## Films with (101) faces compared by mean nearest-neighbour distance, density of states near the Fermi level, work function and surface energy

The table below holds calculated values of mean nearest-neighbour distance, density of states near the Fermi level, work function and surface energy for 15 films with (101) faces. All of them come from r2SCAN runs in VASP.

| crystal | crystal structure | film | mean nearest-neighbour distance (Å) | DOS within 0.2 eV of the Fermi level (states/eV per atom) | work function (eV) | surface energy (J/m²) |
|---|---|---|---|---|---|---|
| Cd(101) | I4/mmm | 13.9 Å | 2.98 | 0.4 | 4.25 | 0.73 |
| RhPb2(101) | I4/mcm | 8.8 Å | 2.78 | 0.5 | 4.04 | 0.58 |
| Hf2Ge(101) | I4/mcm | 4.1 Å | 2.77 | 0.9 | 3.72 | 2.09 |
| Zr2Ir(101) | I4/mcm | 10.6 Å | 2.69 | 1.0 | 3.75 | 1.88 |
| Zr2Rh(101) | I4/mcm | 8.4 Å | 2.66 | 1.2 | 3.69 | 1.81 |
| BaRu2As2(101) | I4/mmm | 11.8 Å | 2.60 | 0.6 | 4.19 | 1.32 |
| Zr2Ni(101) | I4/mcm | 4.0 Å | 2.50 | 1.1 | 3.55 | 1.81 |
| Al3Ru2(101) | I4/mmm | 6.0 Å | 2.49 | 0.5 | 3.94 | 2.69 |
| NiSi(101) | P4/mmm | 10.1 Å | 2.40 | 0.3 | 4.75 | 0.65 |
| NiMo2(101) | I4/mcm | 3.7 Å | 2.37 | 1.2 | 4.44 | 2.72 |
| TlNi2S2(101) | I4/mmm | 7.1 Å | 2.30 | 0.8 | 4.80 | 0.42 |
| W2B(101) | I4/mcm | 5.4 Å | 2.29 | 0.7 | 4.24 | 3.50 |
| BaIr2B2(101) | I4/mmm | 11.1 Å | 2.25 | 0.4 | 4.26 | 1.49 |
| Ni2B(101) | I4/mcm | 6.4 Å | 2.02 | 0.6 | 4.89 | 2.50 |
| CuO(101) | P4_2/mmc | 15.1 Å | 1.90 | 0.6 | 5.46 | 0.81 |

Cd(101) has the largest mean nearest-neighbour distance in the table, 2.98 Å, and CuO(101) the smallest, 1.90 Å. In most pairs of crystals, the one with the larger mean nearest-neighbour distance has the smaller work function. Cd(101) breaks the pattern relative to Zr2Ni(101). Its mean nearest-neighbour distance is larger (2.98 Å against 2.50 Å), and still its work function is larger (4.25 eV against 3.55 eV).